We computed maximum zone-centre phonon frequency without LO shift, elastic constant C11 and effective electron mass with PBEsol in the unnamed code for 13 crystals that contain aluminium, and the table gives the results.

```
crystal               max. phonon at Γ, no LO shift (cm⁻¹)  C11 (GPa)  electron mass (mₑ)
ScAl2GaO6 (R3)                                       685.0        389                0.44
Al5GaN6 (P3m1)                                       849.8        373                0.29
Y3ScAl4In4N12 (P3m1)                                 644.0        338                0.49
LaAl2BiO6 (P-3m1)                                    857.9        165                0.46
Al3Ga2AsP4 (R3m)                                     462.6        154                0.33
Al7As6P (R3)                                         407.3        136                0.31
Al3In2AsP4 (R3m)                                     454.9        133                0.35
Al2CuAsSe2 (I-4m2)                                   396.1        126                0.13
Al3AgAs2Se2 (P-4m2)                                  392.4        112                0.12
AlInAs2 (R3m)                                        346.9        112                0.04
ZnAlSbTe (R3m)                                       318.4         91                0.11
AlCd2AgSe4 (I-42m)                                   341.1         71                0.09
Mg2AlAgSe4 (I-42m)                                   349.7         68                0.16
```

Looking at the elastic constant C11, ScAl2GaO6 sits at the top with 389 GPa, while Mg2AlAgSe4 is at the bottom with 68 GPa. The maximum zone-centre phonon frequency without LO shift and the elastic constant C11 move in the same direction for most of these crystals, with a higher maximum zone-centre phonon frequency without LO shift generally meaning a higher elastic constant C11. Look at LaAl2BiO6 and ScAl2GaO6 to see that the rule is not strict: LaAl2BiO6 has a higher maximum zone-centre phonon frequency without LO shift (857.9 cm⁻¹ against 685.0 cm⁻¹), but a lower elastic constant C11 (165 GPa against 389 GPa).